# Results for crystals of space group I4/mmm: density of states near the Fermi level, formation energy, volume per atom and density

Below are the density of states near the Fermi level, formation energy, volume per atom and density of 11 crystals of space group I4/mmm. All values were calculated with PBEsol using GPAW 26.7.0.

```
crystal     DOS within 0.2 eV of the Fermi level (states/eV per atom)  formation energy (eV/atom)  volume per atom (Å³)  density (g/cm³)
VPt8                                                            1.014                       -0.28                 14.74            20.17
Nb3Au2                                                          0.681                       -0.19                 17.30            12.92
Bi2TeO2                                                         0.044                       -0.94                 19.81             9.68
V2Sn                                                            0.684                       -0.13                 15.43             7.91
SrPd2Ge2                                                        0.554                       -0.74                 19.51             7.59
CeCu2Si2                                                        1.423                       -0.60                 15.88             6.76
NbP2                                                            0.394                       -0.73                 13.97             6.13
Cr2Al                                                           0.860                       -0.12                 12.25             5.92
Sr2HgH6                                                         0.050                       -0.30                 12.48             5.64
Ba2CuI2Cl4                                                      0.241                       -1.67                 32.99             4.10
TiAl3                                                           0.435                       -0.41                 15.60             3.43
```

Of all entries, Cr2Al has the highest formation energy, at -0.12 eV/atom, and Ba2CuI2Cl4 the lowest, at -1.67 eV/atom. The table shows a tendency for a higher formation energy to go along with a smaller volume per atom. Not every pair follows this. For Nb3Au2, the formation energy is higher than for NbP2 (-0.19 eV/atom against -0.73 eV/atom), but the volume per atom is larger (17.30 Å³ against 13.97 Å³).